## Mean nearest-neighbour distance and Fermi velocity of selected crystals with the Heusler structure

All values below are calculated results, not measurements: mean nearest-neighbour distance and Fermi velocity of 12 crystals with the Heusler structure, obtained with PBEsol using GPAW.

```
crystal  mean nearest-neighbour distance (Å)  mean Fermi velocity (×10⁵ m/s)
Li2InCu                               2.6901                          10.499
LuMgHg2                               3.0275                           9.699
AlNiCu2                               2.4772                           7.933
Li2CuBi                               2.7850                           7.350
Li2AgSb                               2.8061                           6.511
Ca2HgSb                               3.2725                           5.687
LiY2Ru                                2.9740                           4.514
Sc2ZnAl                               2.8832                           3.367
ZrGaNi2                               2.6138                           3.242
TiGaNi2                               2.5203                           2.883
LiY2Al                                3.1284                           2.321
TiZn2Pt                               2.6351                           2.118
```

Mean nearest-neighbour distance and Fermi velocity show no clear relation in this table. The mean nearest-neighbour distance of Ca2HgSb is the largest in the set (3.2725 Å), and that of AlNiCu2 is the smallest (2.4772 Å).